Crystals of three elements: calculated minimum direct gap and volume per atom

The table lists minimum direct gap and volume per atom for 13 crystals of three elements, all calculated at the PBEsol level with VASP.

```
crystal,minimum direct gap (eV),volume per atom (Å³)
BaAg2Se2 (P-3m1),0.47,25.582
Sr3AlN3 (P6_3/m),0.53,18.818
BaCa2As2 (Cmc2_1),0.85,30.307
CsAsI4 (Cmmm),1.02,48.309
ZnPb2Se3 (P3m1),1.26,31.336
InAlN2 (I-42d),1.37,12.709
ZnMoN2 (P6_3/mmc),1.54,9.678
Zr3Sn3N8 (R-3m),1.76,13.386
Mg3CdS4 (P3m1),2.21,23.099
KBiF6 (P4_2/mcm),2.99,17.849
Cs3VO4 (I-42m),3.30,24.982
SrHfO3 (R3m),4.01,13.752
RbK2Cl3 (I4/mmm),4.99,32.117
```

Within this set, the volume per atom cannot be read off from the minimum direct gap.